Using CP2K 2026.2 with LDA, the Debye temperature and density were calculated for 7 crystals that contain rubidium, and the results are collected in the table below.

```
crystal	elastic Debye temperature (K)	density (g/cm³)
RbSnAs (P6_3mc)	206	4.925
RbCdBr3 (cubic perovskite)	185	4.610
Rb2BiAsO6 (Fm-3m)	467	6.749
CsRbAgSbCl6 (F-43m)	199	3.899
RbAsO3 (cubic perovskite)	650	6.020
Rb2Ca2SbAs (P4mm)	182	3.505
RbKAlAgF6 (F-43m)	279	4.393
```

RbAsO3 has the highest Debye temperature in the table (650 K), while the lowest Debye temperature belongs to Rb2Ca2SbAs (182 K). On the whole, the density tends to be higher where the Debye temperature is higher. An exception is CsRbAgSbCl6: its Debye temperature is higher than that of RbCdBr3 (199 K against 185 K), yet its density is lower (3.899 g/cm³ against 4.610 g/cm³).